The table below has 13 crystals of space group I2_12_12_1 in it. The columns are band gap, lattice parameter b and mean nearest-neighbour distance. None of it is measured. It all comes from PBEsol runs in Quantum ESPRESSO.

```
crystal	band gap (eV)	b (Å)	mean nearest-neighbour distance (Å)
Na2MgSeS	2.4	6.34	2.66
HgSiSbAs	0.0	6.13	2.51
SiSn	0.2	5.98	2.50
Ga3CuAsPTe2	0.2	5.74	2.45
LaTiSe2N	0.0	6.38	2.37
CdSiAsP	1.1	5.80	2.36
GaCuPCl	0.7	5.63	2.29
LaZrNO2	2.2	5.85	2.18
LaHfNO2	2.4	5.84	2.17
SiGePbC	0.0	5.50	2.15
LaTiNO2	1.3	5.60	2.07
AlBPN	0.6	4.71	1.80
SiC	0.0	4.49	1.78
```

The mean nearest-neighbour distance runs from 1.78 Å for SiC up to 2.66 Å for Na2MgSeS. Put the lattice parameter b next to the mean nearest-neighbour distance. Mostly, when one goes up, so does the other. But look at LaZrNO2 and Ga3CuAsPTe2. LaZrNO2 has the larger lattice parameter b, 5.85 Å against 5.74 Å. Yet its mean nearest-neighbour distance is smaller: 2.18 Å against 2.45 Å. Look at LaTiNO2 2.07 Å, LaZrNO2 2.18 Å, LaHfNO2 2.17 Å. One element walking down its group. The mean nearest-neighbour distance changes direction along the way.